## Calculated band gaps of crystals of three elements

In this section I turn to 17 crystals of three elements. Their band gaps, as listed below, come from calculations with HSE06@PBE that I carried out in GPAW 26.7.0. The geometries come from an earlier relaxation with LDA. I have included the mean atomic mass for reference. It is taken from the formula, not computed.

```
crystal   structure  mean atomic mass (u)  band gap (eV)
SrHfN2         R-3m                 73.53          1.216
MgBe2P2       P-3m1                 20.86          1.273
Ga6As5P        P3m1                 68.66          1.665
K2PtSe2        Immm                 86.24          1.998
LaAgO2         R-3m                 69.69          3.290
Li2TeO3          Cc                 31.58          3.828
CsPb2Br5     I4/mcm                118.35          3.831
HfGe3O8        C2/m                 43.70          4.059
Na4BrCl3       Pmmm                 34.78          4.814
Ba3W2O9        R-3c                 65.98          5.302
LaYO3         P-3m1                 55.16          5.684
LaGaO3         R-3c                 51.33          5.704
ZrHf3O8        C2/m                 62.89          5.786
HfSiO4        I-4m2                 45.10          5.861
Cs4BrCl3       Pmmm                 89.74          5.977
HfSi3O8        P3m1                 32.56          6.181
Cs5KCl6        C2/m                 76.36          6.655
```

Of the crystals in the table, Cs5KCl6 has the largest band gap, 6.655 eV, and SrHfN2 the smallest, 1.216 eV. I have looked for a pattern linking band gap and mean atomic mass in these data and found none that is clear. The mean band gap is 5.815 eV for the 3 crystals that contain chlorine and 3.977 eV for all the others. HfSiO4 and Cs4BrCl3 have nearly the same band gap, 5.861 eV and 5.977 eV, but clearly different mean atomic masses: 45.10 u and 89.74 u.